We ran PBEsol+D3(BJ) calculations in GPAW 26.7.0 for 10 crystals that contain phosphorus. The table shows the resulting effective hole mass and mean nearest-neighbour distance.

```
crystal,hole mass (mₑ),mean nearest-neighbour distance (Å)
Al2Ga2AsP3 (Amm2),0.24,2.365
LiZnP (half-Heusler),0.22,2.426
GaAlP2 (P3m1),0.30,2.352
Ga3SbAsP (Pmm2),0.09,2.444
AlIn2AsP2 (P3m1),0.16,2.467
MgSiP2 (I-42d),0.34,2.305
Al4SbAsP2 (Amm2),0.26,2.408
AlGa2As2P (I-4m2),0.18,2.401
Al2InAs2P (I-4m2),0.21,2.435
GaBSbP (P3m1),0.24,2.135
```

Where the mean nearest-neighbour distance is larger, the effective hole mass is usually smaller. Not all crystals follow this. LiZnP has a larger mean nearest-neighbour distance than AlGa2As2P, 2.426 Å against 2.401 Å. Its effective hole mass, 0.22 mₑ, is still larger than the 0.18 mₑ of AlGa2As2P. Of all crystals here, AlIn2AsP2 has the largest mean nearest-neighbour distance (2.467 Å) and GaBSbP the smallest mean nearest-neighbour distance (2.135 Å). Ga3SbAsP and Al2InAs2P match closely in mean nearest-neighbour distance, at 2.444 Å and 2.435 Å. In effective hole mass they differ clearly, at 0.09 mₑ and 0.21 mₑ.